Listed below are the elastic constant C13, mean nearest-neighbour distance and bulk modulus of 9 crystals of space group R32 that contain oxygen. All values were calculated with MACE-MPA-0 using MACE.

```
crystal	C13 (GPa)	mean nearest-neighbour distance (Å)	bulk modulus (GPa)
LaIn2BO6	57.18	1.85	97.25
YTlO3	93.17	2.25	127.68
CdSnO3	90.05	2.13	138.24
YInO3	102.07	2.21	144.33
YGaO3	112.15	2.09	158.00
Ga3InB4O12	83.16	1.52	169.04
GaInO3	109.04	2.05	173.34
YAlO3	114.09	2.03	173.52
VCrO3	151.56	2.02	204.83
```

Where the bulk modulus is higher, the elastic constant C13 is usually higher too. An exception is Ga3InB4O12: its bulk modulus is higher than that of YTlO3 (169.04 GPa against 127.68 GPa), yet its elastic constant C13 is lower (83.16 GPa against 93.17 GPa). The 4 crystals that contain indium have a mean elastic constant C13 of 87.86 GPa, the others one of 112.20 GPa. VCrO3 has the highest elastic constant C13 of the table, 151.56 GPa, and LaIn2BO6 the lowest, 57.18 GPa. Replacing one element by the next in its group gives the series YAlO3 114.09 GPa, YGaO3 112.15 GPa, YInO3 102.07 GPa, YTlO3 93.17 GPa. The elastic constant C13 decreases throughout.